The table below lists ionisation energy, band gap and electron affinity for 10 films with (110) faces. All values were calculated with HSE06@PBE in GPAW. The crystal structures were relaxed beforehand with LDA.

| crystal | crystal structure | film | ionisation energy (eV) | band gap (eV) | electron affinity (eV) |
|---|---|---|---|---|---|
| CdF2(110) | fluorite | 7.5 Å | 9.0 | 5.2 | 3.8 |
| MgO(110) | zinc blende | 11.2 Å | 6.9 | 4.6 | 2.3 |
| SiO2(110) | C222_1 | 12.9 Å | 8.1 | 4.2 | 4.0 |
| AlN(110) | zinc blende | 9.2 Å | 6.6 | 4.0 | 2.6 |
| Na2S(110) | antifluorite | 20.3 Å | 5.4 | 3.4 | 2.0 |
| AgGaS2(110) | I-42d | 7.9 Å | 6.7 | 2.9 | 3.9 |
| ZnTe(110) | zinc blende | 12.7 Å | 5.6 | 2.6 | 3.0 |
| AgInTe2(110) | I-42d | 4.5 Å | 5.8 | 2.3 | 3.5 |
| CsKO(110) | half-Heusler | 4.7 Å | 3.4 | 2.3 | 1.1 |
| AlAgTe2(110) | I-42d | 6.6 Å | 5.9 | 1.2 | 4.7 |

The band gap ranges from 1.2 eV for AlAgTe2(110) to 5.2 eV for CdF2(110). In most cases, a higher ionisation energy goes with a larger band gap.

An exception: AlAgTe2(110) has a higher ionisation energy than Na2S(110) (5.9 eV, 5.4 eV), but a smaller band gap (1.2 eV, 3.4 eV). For crystals that contain tellurium (3 of them), the average band gap is 2.0 eV. For the others it is 3.8 eV.